**Crystals of three elements and their effective hole mass, effective electron mass and minimum direct gap**

For 10 crystals of three elements, we calculated the effective hole mass, effective electron mass and minimum direct gap with PBEsol, running GPAW. Here is what came out. All geometries come from an earlier relaxation with r2SCAN. The mean atomic mass in the table follows from the formula alone, so no calculation was needed for it.

| crystal | structure | mean atomic mass (u) | hole mass (mₑ) | electron mass (mₑ) | minimum direct gap (eV) |
|---|---|---|---|---|---|
| K3I2Cl | P-3m1 | 67.8 | 1.4 | 0.364 | 3.57 |
| Hf3SiO8 | Immm | 57.6 | 1.8 | 0.766 | 2.51 |
| Y2Mg3As4 | P-43m | 61.2 | 0.5 | 0.430 | 1.64 |
| Y2Mg3Bi4 | P-43m | 120.7 | 0.3 | 0.142 | 1.31 |
| Zn6Se5S | Cm | 68.3 | 0.2 | 0.101 | 1.24 |
| TiSnS4 | I-4 | 49.1 | 0.9 | 0.653 | 1.15 |
| K5NaTe3 | P-62m | 66.8 | 1.2 | 0.236 | 1.08 |
| Mg3Te2Se | C222 | 67.8 | 0.5 | 0.147 | 1.07 |
| Zn2TeSe | P3m1 | 84.3 | 0.2 | 0.081 | 0.44 |
| GaInN2 | P3m1 | 53.1 | 0.1 | 0.051 | 0.31 |

Where the effective electron mass is larger, the minimum direct gap is usually larger too. The trend does not hold for TiSnS4 compared with K3I2Cl. With 0.653 mₑ against 0.364 mₑ, TiSnS4 has the larger effective electron mass, but its minimum direct gap of 1.15 eV is smaller than that of K3I2Cl, which is 3.57 eV. Y2Mg3Bi4 and K5NaTe3 break the tendency too, since K5NaTe3 reaches the larger effective electron mass (0.236 mₑ against 0.142 mₑ) but ends up with the smaller minimum direct gap (1.08 eV against 1.31 eV). None of the other crystals reaches the minimum direct gap of K3I2Cl, which is 3.57 eV, and none goes below that of GaInN2, which is 0.31 eV.